## Density and volume per atom of crystals of three elements

For 10 crystals of three elements I calculated the density and volume per atom with PET-OMat-S, using UPET 0.3.1. The results are in the table below. The mean atomic mass is not a calculated result. It follows from the formula.

```
crystal  structure  density (g/cm³)  volume per atom (Å³)  mean atomic mass (u)
ZnSiP2         R3m             3.30                  19.6                  38.9
CuAgBr2        R3m             5.13                  26.8                  82.8
NiMoSi2       P2_1             6.65                  13.2                  52.7
GePbP2       I-42d             5.72                  24.8                  85.4
HfMoC2      P4/mmm            10.89                  11.4                  74.6
ZnAl2S4     spinel             3.21                  18.3                  35.4
Al6WMo        C2/m             6.05                  15.1                  55.2
Li2InPd      F-43m             5.93                  16.4                  58.8
TaW3C2    P6_3/mmc            16.09                  13.0                 126.1
Fe2CoNi        R3m             8.44                  11.3                  57.3
```

Crystals with a larger volume per atom mostly have a lower density, though not in every case. One exception is CuAgBr2: its volume per atom is larger than that of ZnAl2S4 (26.8 Å³ against 18.3 Å³), yet its density is higher (5.13 g/cm³ against 3.21 g/cm³). CuAgBr2 has the larger volume per atom and still the higher density. Density is the mean atomic mass over the volume per atom, and the atoms of CuAgBr2 are heavier on average, 82.8 u compared with 35.4 u for ZnAl2S4. With almost equal volumes per atom, 13.2 Å³ for NiMoSi2 and 13.0 Å³ for TaW3C2, the two still differ clearly in density: 6.65 g/cm³ against 16.09 g/cm³. The largest volume per atom in the table belongs to CuAgBr2 (26.8 Å³), the smallest to Fe2CoNi (11.3 Å³).